The following table gives the distance to the site's neighbours, substitution energy and change in volume per atom of 10 sulfur-doped crystals. The values are results of MACE-MPA-0 calculations carried out in MACE.

\begin{tabular}{lrrrrr}
\hline
crystal & crystal structure & defect & mean distance to neighbours (Å) & substitution energy (eV) & change in volume (\%) \\
\hline
Al4As3P & Pmm2 & S-doped, −2.4\% biaxial strain in the (001) plane, cell of 32 atoms & 2.4617 & -0.516 & -0.5 \\
AlP & Imm2 & S-doped, −1\% biaxial strain in the (110) plane, cell of 32 atoms & 2.4464 & -0.311 & -0.1 \\
GaAs & wurtzite & S-doped, cell of 48 atoms & 2.5111 & -0.231 & -0.5 \\
Al4SbAs2P & Pmm2 & S-doped, cell of 32 atoms & 2.4836 & -0.203 & -0.3 \\
Cu2ZnSnSe4 & I-4 & S-doped, cell of 40 atoms & 2.3771 & -0.090 & -0.8 \\
BP & zinc blende & S-doped, cell of 54 atoms & 1.9680 & 0.917 & 0.1 \\
Ti8CN3 & Cmmm & S-doped, cell of 24 atoms & 2.2675 & 1.877 & 4.2 \\
Hf5C2N3 & C2/m & S-doped, cell of 30 atoms & 2.4479 & 2.013 & 2.6 \\
NbN & NiAs type & S-doped, cell of 36 atoms & 2.3479 & 2.730 & 2.2 \\
Mg3ZnO4 & Pm-3m & S-doped, cell of 32 atoms & 2.3260 & 4.970 & 4.6 \\
\hline
\end{tabular}

On the whole, the substitution energy is higher where the change in volume per atom is larger. An exception is S-doped AlP: its change in volume per atom is larger than that of S-doped Cu2ZnSnSe4 (-0.1 % against -0.8 %), yet its substitution energy is lower (-0.311 eV against -0.090 eV).

Dividing the table by whether the crystals contain nitrogen gives a mean change in volume per atom of 3.0 % for the 3 that do and 0.4 % for those that do not. S-doped Mg3ZnO4 shows the largest change in volume per atom in the table (4.6 %), S-doped Cu2ZnSnSe4 the smallest (-0.8 %).

The defects are treated as neutral, and the pure elements serve as the reference for the atoms exchanged.